Each row is one of 13 crystals that contain lithium, and the columns give its electronic permittivity, minimum direct gap and birefringence as calculated with PBE using VASP.

| crystal | structure | electronic relative permittivity | minimum direct gap (eV) | birefringence, extraordinary less ordinary index |
|---|---|---|---|---|
| Li5CuSO2 | P4/mmm | 3.958 | 2.40 | -0.036 |
| LiI | wurtzite | 3.158 | 4.38 | 0.008 |
| CsLiSO4 | P6_3 | 2.358 | 5.44 | -0.003 |
| K3LiCr2O8 | P-3m1 | 2.897 | 2.83 | 0.009 |
| LiAlO2 | P6_3/mmc | 3.029 | 3.92 | -0.087 |
| LiAgCl2 | P4/mmm | 3.950 | 3.51 | 0.000 |
| LiZnP | half-Heusler | 9.988 | 1.52 | 0.000 |
| Li8TiO6 | R-3 | 3.757 | 3.45 | 0.030 |
| LiAgF2 | R-3m | 3.816 | 3.04 | -0.249 |
| LiF | wurtzite | 1.869 | 7.61 | 0.007 |
| Li4BrCl3 | R-3m | 3.083 | 5.07 | -0.009 |
| LiLaSn2O6 | Fm-3m | 4.586 | 1.40 | 0.000 |
| LiInS2 | I-42d | 4.978 | 2.17 | 0.074 |

Among these crystals, LiLaSn2O6 has the smallest minimum direct gap (1.40 eV) and LiF the largest (7.61 eV). Crystals with a larger minimum direct gap mostly have a lower electronic permittivity. K3LiCr2O8 and LiI break the rule: LiI has a larger minimum direct gap (4.38 eV against 2.83 eV) and still a higher electronic permittivity (3.158 against 2.897).